Refractive index and band gap of crystals with the rock-salt structure

Calculations with PBE+D3(BJ) in Quantum ESPRESSO 7.5 give the refractive index and band gap for the 6 crystals with the rock-salt structure in the table below. Before these calculations, the structures were relaxed with a different method, PBEsol.

<table>
<tr><th>crystal</th><th>long-wavelength refractive index</th><th>band gap (eV)</th></tr>
<tr><td>AgCl</td><td>2.3</td><td>0.903</td></tr>
<tr><td>NaBr</td><td>1.7</td><td>4.234</td></tr>
<tr><td>NaCl</td><td>1.6</td><td>5.197</td></tr>
<tr><td>CsCl</td><td>1.6</td><td>5.037</td></tr>
<tr><td>RbCl</td><td>1.5</td><td>5.057</td></tr>
<tr><td>KCl</td><td>1.5</td><td>5.266</td></tr>
</table>

Crystals with a higher refractive index mostly have a smaller band gap. NaCl and RbCl go against the tendency. Although the refractive index of NaCl is higher (1.6 versus 1.5), its band gap is larger than that of RbCl (5.197 eV versus 5.057 eV). The series NaCl 5.197 eV, KCl 5.266 eV, RbCl 5.057 eV, CsCl 5.037 eV differs in one element only, taken from successive rows of one group. The band gap shows no steady trend along it.

The band gaps here come from PBE+D3(BJ), which usually gives smaller values than measurement does.